### Crystals that contain tungsten compared by volume per atom and density

This table gives volume per atom and density for 10 crystals that contain tungsten. None of these values are measured. They come from SevenNet-0 calculations carried out in SevenNet 0.13.0. Unlike the other columns, the mean atomic mass follows from the chemical formula and needs no calculation.

| crystal | structure | volume per atom (Å³) | mean atomic mass (u) | density (g/cm³) |
|---|---|---|---|---|
| WMoO6 | P4/mmm | 14.34 | 47 | 5.4 |
| TiWN2 | P-6m2 | 10.06 | 65 | 10.7 |
| NbWC2 | Imm2 | 11.15 | 75 | 11.2 |
| TaWSi4 | P4/nmm | 14.32 | 80 | 9.2 |
| WP2 | Cmc2_1 | 14.99 | 82 | 9.1 |
| VW3Si5 | Imm2 | 13.73 | 83 | 10.0 |
| W2MoSi3Ge3 | Cm | 14.54 | 85 | 9.7 |
| TaWN2 | Imm2 | 10.86 | 98 | 15.0 |
| W6C5 | C2/m | 11.15 | 106 | 15.7 |
| NiW | P4/mmm | 13.44 | 121 | 15.0 |

The volume per atom is largest for WP2 (14.99 Å³) and smallest for TiWN2 (10.06 Å³). The density and the volume per atom tend to move in opposite directions here: a higher density usually comes with a smaller volume per atom. Compare W6C5 with TiWN2. Although W6C5 has the higher density (15.7 g/cm³ versus 10.7 g/cm³), its volume per atom of 11.15 Å³ is larger than the 10.06 Å³ of TiWN2. W6C5 has more room per atom than TiWN2, yet it is the denser of the two. This is because its mean atomic mass is higher, 106 u compared with 65 u, which more than makes up for the larger volume per atom. Of the crystals in the table, 3 contain silicon. Their mean volume per atom is 14.20 Å³, while the others average 12.28 Å³.